Calculated lattice parameter c and shear modulus of crystals of space group P422

The table lists the lattice parameter c and shear modulus of 7 crystals of space group P422, calculated with PBEsol in the unnamed plane-wave code.

| crystal | c (Å) | shear modulus (GPa) |
|---|---|---|
| TaNbTe8 | 6.781 | 21.10 |
| TaNbSe8 | 6.359 | 37.46 |
| TaNbS8 | 6.089 | 55.53 |
| Ta8Ni3Pt | 4.880 | 96.57 |
| Ta8NiPt3 | 5.050 | 105.40 |
| Ta8BC3 | 4.972 | 158.67 |
| Ta8B3C | 4.884 | 176.89 |

Of all entries, TaNbTe8 has the largest lattice parameter c and Ta8Ni3Pt the smallest: 6.781 Å and 4.880 Å. In most cases, the crystal with the higher shear modulus has the smaller lattice parameter c. Ta8BC3 and Ta8Ni3Pt go against this. Ta8BC3 has the higher shear modulus (158.67 GPa against 96.57 GPa), yet its lattice parameter c is larger: 4.972 Å against 4.880 Å. Down the group, the lattice parameter c rises throughout: TaNbS8 6.089 Å, TaNbSe8 6.359 Å, TaNbTe8 6.781 Å.